For 16 point defects in crystals that contain tungsten, the density of states near the Fermi level, outward shift of the neighbours, maximum shift of a host atom and defect formation energy were calculated at the PBEsol level in VASP. The results are tabulated below.

| crystal | crystal structure | defect | DOS within 0.4 eV of the Fermi level (states/eV per atom) | mean outward shift of neighbours (Å) | max. shift of a host atom (Å) | defect formation energy (eV) |
|---|---|---|---|---|---|---|
| W3Mo | P2/m | W vacancy (site 2 of 2), cell of 31 atoms | 0.5 | -0.018 | 0.03 | 3.3 |
| TaW2MoN4 | P3m1 | Mo vacancy, cell of 31 atoms | 0.5 | 0.053 | 0.18 | 1.4 |
| TaWMo4P6 | Pmm2 | P vacancy (site 2 of 4), cell of 23 atoms | 0.5 | 0.015 | 0.08 | 3.2 |
| Hf3Al2WC2 | P3m1 | Hf vacancy (site 2 of 3), cell of 31 atoms | 0.5 | 0.084 | 0.08 | 5.9 |
| TiNbW2Si4 | Pmm2 | Ti-on-W antisite (next to 4 Nb, 6 Si and 2 W), cell of 32 atoms | 0.5 | 0.018 | 0.05 | -1.3 |
| Al12W | Im-3 | Al vacancy, cell of 25 atoms | 0.4 | -0.027 | 0.24 | 1.8 |
| W3MoSi7Ge | Pm | Si vacancy (site 6 of 7), cell of 23 atoms | 0.4 | -0.025 | 0.12 | 3.1 |
| NbAl6W | Cmmm | Al-on-Nb antisite, cell of 32 atoms | 0.4 | -0.015 | 0.06 | 2.4 |
| WMoN2 | P3m1 | W vacancy (site 2 of 2), cell of 31 atoms | 0.4 | -0.006 | 0.11 | -0.8 |
| W2MoSi6 | Fmmm | Si vacancy (next to 1 Mo, 5 Si and 4 W), cell of 26 atoms | 0.3 | -0.011 | 0.12 | 3.1 |
| TaWMoN3 | Pmn2_1 | Ta vacancy, cell of 23 atoms | 0.3 | 0.072 | 0.10 | 1.1 |
| TiWSi4 | F222 | Ti vacancy, cell of 35 atoms | 0.3 | -0.047 | 0.15 | 3.2 |
| W2Mo2Si5Ge3 | Pm | Ge-on-Mo antisite (next to 3 Ge and 7 Si), cell of 24 atoms | 0.3 | 0.061 | 0.15 | 5.1 |
| TaWMoSi6 | Cm | W-on-Si antisite (next to 2 Mo, 5 Si and 3 Ta), cell of 27 atoms | 0.2 | 0.021 | 0.04 | 3.1 |
| WSi4C5 | R3m | Si vacancy (site 2 of 4), cell of 39 atoms | 0.2 | 0.205 | 0.24 | 6.8 |
| WMoSi2Ge2 | C2/m | W-on-Mo antisite, cell of 36 atoms | 0.2 | 0.003 | 0.00 | 0.5 |

Sorting the entries by defect formation energy did not bring any order into the maximum shift of a host atom.